### Calculated density of states near the Fermi level and mean nearest-neighbour distance for films that contain copper

The density of states near the Fermi level and mean nearest-neighbour distance of 10 films that contain copper are given in the table. All of them were obtained from calculations with PBE in GPAW.

| crystal | crystal structure | film | DOS within 0.2 eV of the Fermi level (states/eV per atom) | mean nearest-neighbour distance (Å) |
|---|---|---|---|---|
| AlCu2Mo(110) | P4/mmm | 3.9 Å | 0.617 | 2.48 |
| Al2Cu(110) | antifluorite | 8.2 Å | 0.496 | 2.52 |
| Co2Cu(110) | I4/mmm | 5.4 Å | 0.923 | 2.42 |
| CuPt(10-10) | R-3m | 6.3 Å | 0.846 | 2.59 |
| Cu2AgSn(100) | P2_1/m | 10.0 Å | 0.360 | 2.65 |
| TiCu(11-20) | WC type | 5.4 Å | 1.350 | 2.49 |
| ZrCdCu2(110) | Heusler | 4.5 Å | 0.850 | 2.75 |
| Co3Cu2Si4(111) | – | 9 Å, Cu at the surface | 0.356 | 2.28 |
| ZnCu(110) | CsCl type | 8.4 Å | 0.366 | 2.58 |
| LiCo2CuSi4(010) | – | 12 Å, Li at the surface | 0.428 | 2.34 |

The density of states near the Fermi level is highest for TiCu(11-20) (1.350 states/eV per atom) and lowest for Co3Cu2Si4(111) (0.356 states/eV per atom). I could not find any clear connection between the mean nearest-neighbour distance and the density of states near the Fermi level in these crystals. Although AlCu2Mo(110) and TiCu(11-20) hardly differ in mean nearest-neighbour distance (2.48 Å, 2.49 Å), they differ clearly in density of states near the Fermi level (0.617 states/eV per atom, 1.350 states/eV per atom).